# Crystals of space group P3m1: band gap and lattice parameter a from calculation

The table below lists the band gap and lattice parameter a of 11 crystals of space group P3m1, all calculated with vdW-DF-cx in VASP.

```
crystal,band gap (eV),a (Å)
ZnPbTe2,0.4,4.34
Ge5Sn3,0.0,4.27
ZnPbSe2,0.5,4.06
ZnPbS2,0.7,3.88
V2CoNi2Si4,0.0,3.77
Nb2CoNi2Si4,0.0,3.73
CoNi2Mo2Si4,0.0,3.69
ScGaN2,2.1,3.37
HfTiSi2C4,1.0,3.23
AlIn2BN4,0.6,3.20
WMoN2,0.0,2.90
```

No clear relation between the band gap and the lattice parameter a is apparent in this table. In ZnPbS2 0.7 eV, ZnPbSe2 0.5 eV, ZnPbTe2 0.4 eV, only one element changes, moving down its group, and the band gap goes down with each step. Averaged over the 3 entries that contain cobalt, the band gap is 0.0 eV, whereas the remaining crystals average 0.7 eV.